The table lists the change in volume per atom and maximum gap near the Fermi level of 7 point defects in crystals that contain molybdenum. I calculated all values with r2SCAN+rVV10 in the unnamed plane-wave code.

| crystal | crystal structure | defect | change in volume (%) | max. gap near the Fermi level (eV) |
|---|---|---|---|---|
| MoS2 | P6_3/mmc | C-doped, cell of 24 atoms | −0.54 | 0.344 |
| WMoS4 | P-6m2 | As-doped, cell of 24 atoms | −0.19 | 0.426 |
| MoTe2 | P6_3/mmc | 6.25% Se | −1.10 | 0.860 |
| Mo3TeSeS4 | Cm | Br-doped, cell of 45 atoms | 1.02 | 0.884 |
| MoO3 | Pnma | 2.08% Se | 3.48 | 1.417 |
| WMoO6 | Pm | F-doped, +3% biaxial strain in the (001) plane, cell of 32 atoms | 0.53 | 1.801 |
| Sr3MoO6 | P2_1/c | Se-doped, cell of 40 atoms | 2.57 | 2.040 |

At the top of the maximum gap near the Fermi level range is Se-doped Sr3MoO6 with 2.040 eV, and at the bottom is C-doped MoS2 with 0.344 eV. Crystals with a larger maximum gap near the Fermi level mostly have a larger change in volume per atom as well. An exception to this is MoTe2 with 6.25% Se. Its maximum gap near the Fermi level (0.860 eV) is larger than that of C-doped MoS2 (0.344 eV), yet its change in volume per atom (−1.10 %) is smaller than the −0.54 % of C-doped MoS2. I split the table into the 3 crystals that contain oxygen and the others. The mean maximum gap near the Fermi level is 1.753 eV in the first group and 0.628 eV in the second.